Here are mean nearest-neighbour distance, formation energy and density for 8 crystals that contain tungsten. Every value was calculated with r2SCAN, using VASP 6.6.1. Keep in mind that some of these crystals exist only on paper, and calculations of this kind cannot tell whether each one can be made.

```json
[
  {"crystal": "Hf2WMoO10", "structure": "Pm", "mean nearest-neighbour distance (Å)": 1.88, "formation energy (eV/atom)": -2.7891, "density (g/cm³)": 7.36},
  {"crystal": "Sr2WMoO6", "structure": "Fm-3m", "mean nearest-neighbour distance (Å)": 2.14, "formation energy (eV/atom)": -2.6664, "density (g/cm³)": 7.09},
  {"crystal": "ZnCdW4O10", "structure": "Amm2", "mean nearest-neighbour distance (Å)": 1.93, "formation energy (eV/atom)": -1.6663, "density (g/cm³)": 8.03},
  {"crystal": "Ta4WN5", "structure": "P-6m2", "mean nearest-neighbour distance (Å)": 2.21, "formation energy (eV/atom)": -1.1023, "density (g/cm³)": 15.17},
  {"crystal": "TaWMo2P4", "structure": "Pmm2", "mean nearest-neighbour distance (Å)": 2.46, "formation energy (eV/atom)": -0.6917, "density (g/cm³)": 9.56},
  {"crystal": "Ti3WSi4", "structure": "Pm", "mean nearest-neighbour distance (Å)": 2.46, "formation energy (eV/atom)": -0.5883, "density (g/cm³)": 6.31},
  {"crystal": "WMoN2", "structure": "Pmma", "mean nearest-neighbour distance (Å)": 2.17, "formation energy (eV/atom)": -0.3937, "density (g/cm³)": 12.70},
  {"crystal": "Ni4W", "structure": "I4/m", "mean nearest-neighbour distance (Å)": 2.51, "formation energy (eV/atom)": -0.0601, "density (g/cm³)": 12.21}
]
```

The largest mean nearest-neighbour distance in the table belongs to Ni4W at 2.51 Å, and the smallest to Hf2WMoO10 at 1.88 Å. Mostly, the crystals with a higher formation energy also show a larger mean nearest-neighbour distance. Against the tendency, WMoN2 and TaWMo2P4 stand the other way round in mean nearest-neighbour distance: WMoN2 has the higher formation energy (-0.3937 eV/atom vs. -0.6917 eV/atom), but a mean nearest-neighbour distance of 2.17 Å, which is smaller than 2.46 Å.